Table of work function and density of states near the Fermi level for films that contain titanium

For 6 films that contain titanium we calculated work function and density of states near the Fermi level with PBEsol, using GPAW with local orbitals, and collected the results in the table. These calculations start from structures that had already been relaxed with PBE.

```
crystal,crystal structure,film,work function (eV),DOS within 0.2 eV of the Fermi level (states/eV per atom)
ZrTiGe2(010),Amm2,3.9 Å,4.032,1.2
Ti2AlGa(110),P4/mmm,8.0 Å,4.120,1.1
Hf2TiNbSi4(100),–,"7 Å, Nb at the surface",4.016,0.7
Hf2TiVSi4(100),–,"7 Å, V at the surface",4.067,0.7
Ti2O3(0001),R-3c,4.7 Å,3.496,0.6
HfTiSi2(100),–,"7 Å, Ti at the surface",3.839,0.6
```

Ti2AlGa(110) tops the table in work function with 4.120 eV, while Ti2O3(0001) comes last with 3.496 eV. Crystals with a higher density of states near the Fermi level mostly have a larger work function as well. Compare ZrTiGe2(010) with Ti2AlGa(110). With 1.2 states/eV per atom, ZrTiGe2(010) has a higher density of states near the Fermi level than Ti2AlGa(110) (1.1 states/eV per atom), and still its work function of 4.032 eV is smaller than that of Ti2AlGa(110), which is 4.120 eV.